Change in volume per atom and distance to the site's neighbours for a set of point defects in crystals that contain ruthenium

For this exercise we computed the change in volume per atom and distance to the site's neighbours of 11 point defects in crystals that contain ruthenium with HSE06, using the unnamed plane-wave code, and collected the results in the following table.

| crystal | crystal structure | defect | change in volume (%) | mean distance to neighbours (Å) |
|---|---|---|---|---|
| CaRuPb2O6 | R-3 | In-doped, cell of 30 atoms | -1.23 | 2.23 |
| NbAlRu2 | Heusler | Fe-doped, cell of 32 atoms | -0.65 | 2.62 |
| MnRu2Sb | Heusler | Co-doped, cell of 32 atoms | -0.44 | 2.67 |
| SrRuP2O8 | C2/m | 3.12% N | 0.20 | 1.68 |
| Al6Ni3PtRu2 | P4/mmm | 4.17% Ge | 0.22 | 2.74 |
| TiRu | CsCl type | Nb-doped, cell of 32 atoms | 0.51 | 2.66 |
| NbRu3 | Cu3Au type | Hf-doped, cell of 32 atoms | 0.63 | 2.77 |
| Al6CoRh2Ru3 | Cmmm | Pt-doped, cell of 48 atoms | 0.77 | 2.63 |
| Ru | hcp | 4.17% Ag | 0.99 | 2.71 |
| Al3Rh2Ru | P4/mmm | In-doped, cell of 24 atoms | 2.25 | 2.65 |
| Ru2B3 | P6_3/mmc | 16.7% Ga | 10.24 | 2.22 |

Of all the crystals here, Ru2B3 with 16.7% Ga has the largest change in volume per atom (10.24 %), while In-doped CaRuPb2O6 has the smallest (-1.23 %). A plot of the change in volume per atom against the distance to the site's neighbours would show the points scattered without a clear trend. Compare In-doped CaRuPb2O6 and Ru2B3 with 16.7% Ga: their distance to the site's neighbours is almost the same (2.23 Å and 2.22 Å), but their change in volume per atom clearly differs, -1.23 % against 10.24 %.